Densities of states near the Fermi level for a set of crystals that contain arsenic

This section reports the densities of states near the Fermi level of 15 crystals that contain arsenic. The values were computed at the PBE level using SIESTA 5.4.2. The column of mean atomic masses is derived from the formula, not from the calculations.

```
crystal          structure  DOS within 0.2 eV of the Fermi level (states/eV per atom)  mean atomic mass (u)
Au3As           Cu3Au type                                                       0.35                   166
InTlAsBr              Fmmm                                                       0.16                   119
FeReAs               P-62m                                                       0.71                   106
BaMo2As2            I4/mmm                                                       0.67                    96
Li2In2Sn2Sb3As        Fmm2                                                       0.35                    92
BaNi2SbAs             I4mm                                                       0.76                    90
Ba2AlAsSe6          P4/mmm                                                       0.67                    85
SnAs2Te2S2           I-4m2                                                       0.61                    84
NaSn2As2              R-3m                                                       0.32                    82
BaNiCuAs2            I-4m2                                                       0.58                    82
BaMn2As2            I4/mmm                                                       0.70                    79
GaInBAs3              P3m1                                                       0.04                    70
AuB3As3                 Pm                                                       0.23                    65
AlGaIn2As2N2            P2                                                       0.14                    63
NaFeAs              P4/nmm                                                       0.69                    51
```

The mean atomic mass and the density of states near the Fermi level appear to vary independently of each other within this set. Averaged over the 4 crystals that contain indium, the density of states near the Fermi level is 0.17 states/eV per atom. The remaining crystals average 0.57 states/eV per atom.

Calculations of this kind do not show whether all of these crystals can be made. Some of them exist only on paper.